Calculated Grüneisen parameter and density of crystals of the CsCl type

We calculate the Grüneisen parameter and density of 7 crystals of the CsCl type. We use PET-OMAD-S and run the calculations in UPET. The table below shows the results.

<table>
<tr><th>crystal</th><th>Grüneisen parameter at 300 K</th><th>density (g/cm³)</th></tr>
<tr><td>ScPt</td><td>2.688</td><td>11.520</td></tr>
<tr><td>LiHg</td><td>2.007</td><td>10.016</td></tr>
<tr><td>HfRu</td><td>1.659</td><td>14.078</td></tr>
<tr><td>SrCd</td><td>1.480</td><td>5.322</td></tr>
<tr><td>CaCd</td><td>1.449</td><td>4.738</td></tr>
<tr><td>MgSc</td><td>1.315</td><td>2.544</td></tr>
<tr><td>BaCd</td><td>1.284</td><td>5.794</td></tr>
</table>

- ScPt has the largest Grüneisen parameter in the table, at 2.688. BaCd has the smallest, at 1.284.
- Crystals with a larger Grüneisen parameter mostly have a higher density as well.
- An exception is CaCd against BaCd: CaCd has the larger Grüneisen parameter of the two (1.449 against 1.284), yet its density of 4.738 g/cm³ is lower than that of BaCd (5.794 g/cm³).
- The series CaCd 1.449, SrCd 1.480, BaCd 1.284 changes one element down a group. The Grüneisen parameter rises at some steps and falls at others.